We calculated the mean nearest-neighbour distance and surface energy of 11 films that contain silver with MACE-MPA-0, using MACE 0.3.16. The results are given in the table.

```
crystal	crystal structure	film	mean nearest-neighbour distance (Å)	surface energy (J/m²)
La2CuAgSi2(11-20)	P-6m2	4.2 Å	2.592	1.016
Al2CuAg(110)	P4mm	4.0 Å	2.633	0.928
AlAgAu(11-20)	R3m	5.9 Å	2.566	0.815
CuAgGeSe3(010)	Cm	8.2 Å	2.423	0.237
BaAgAs(11-20)	P6_3/mmc	9.0 Å	2.838	0.680
VAg3(111)	Cu3Au type	9.5 Å	2.831	0.819
AgSnBi(10-11)	R-3m	11.5 Å	2.916	0.339
AgAu(10-10)	R-3m	4.2 Å	2.851	0.763
AgW4(110)	I4/mmm	6.8 Å	2.652	2.250
Li2AlAg(110)	F-43m	6.6 Å	2.659	0.786
Ag3PS4(100)	Pmn2_1	11.3 Å	2.234	0.244
```

AgW4(110) has the highest surface energy, at 2.250 J/m², and CuAgGeSe3(010) the lowest, at 0.237 J/m². In this set, the surface energy does not follow the mean nearest-neighbour distance in any clear way. Although AgW4(110) and Li2AlAg(110) have similar mean nearest-neighbour distances, 2.652 Å and 2.659 Å, their surface energies of 2.250 J/m² and 0.786 J/m² are clearly different.